**Band gap, longitudinal speed of sound, density and transverse speed of sound across a set of crystals that contain arsenic**

Using LDA in GPAW, band gap, longitudinal speed of sound, density and transverse speed of sound were calculated for 9 crystals that contain arsenic, and the table gives the results.

| crystal | structure | band gap (eV) | longitudinal speed of sound (km/s) | density (g/cm³) | transverse speed of sound (km/s) |
|---|---|---|---|---|---|
| Al3AsP2 | Imm2 | 1.319 | 7.09 | 2.9 | 3.95 |
| RuAs2 | Pnnm | 0.412 | 6.28 | 8.5 | 3.74 |
| AlAs | Pa-3 | 0.365 | 5.72 | 4.1 | 3.30 |
| OsAs2 | Pnnm | 0.650 | 5.71 | 11.4 | 3.42 |
| Sc4SbAs3 | Pm-3m | 0.000 | 5.51 | 5.4 | 3.16 |
| GaInAs2 | P3m1 | 0.000 | 4.44 | 5.6 | 2.44 |
| Ge3As4 | P-43m | 0.000 | 4.31 | 5.5 | 2.44 |
| InAs | zinc blende | 0.000 | 4.13 | 5.8 | 2.21 |
| In4SbAs2P | P-42m | 0.000 | 4.09 | 5.6 | 2.18 |

A tendency is clear: where the transverse speed of sound is higher, the longitudinal speed of sound is mostly higher too. Compare OsAs2 with AlAs: OsAs2 has the higher transverse speed of sound, 3.42 km/s against 3.30 km/s, and still its longitudinal speed of sound (5.71 km/s) is lower than that of AlAs (5.72 km/s).